I calculated the band gap and effective electron mass of 10 crystals of four elements with PBEsol, using GPAW, and put the results in the table below. The structures were relaxed beforehand with r2SCAN, not with the method used for these values. The mean atomic mass isn't a calculated result. It follows directly from the formula.

```
crystal      structure  band gap (eV)  mean atomic mass (u)  electron mass (mₑ)
Al2In4As3P3         Cm          0.595                 69.24               0.057
Mg3Be2CdTe6         Cm          1.911                 80.75               0.152
Zn2AlCuS4        I-42m          1.582                 43.69               0.182
NaAgGeS3          P2_1          1.360                 49.95               0.261
ScTaPb2O6         Pmm2          2.381                 73.63               0.326
Al4In2As3P3         Cm          1.204                 54.60               0.328
ZnHgSnTe3           Cm          0.700                127.91               0.376
Zr2SnPb3O9        Amm2          2.668                 71.12               0.381
Sc2CuAgS4        I-42m          1.385                 48.70               1.386
VCu3Se3S           R3m          0.786                 63.82               1.468
```

The effective electron mass ranges from 0.057 mₑ for Al2In4As3P3 up to 1.468 mₑ for VCu3Se3S. As far as I can tell, the effective electron mass doesn't follow the mean atomic mass here, in either direction. Taking only the 3 crystals that contain copper, the average effective electron mass is 1.012 mₑ. The remaining crystals average 0.269 mₑ. With PBEsol, calculated band gaps usually come out below the measured values.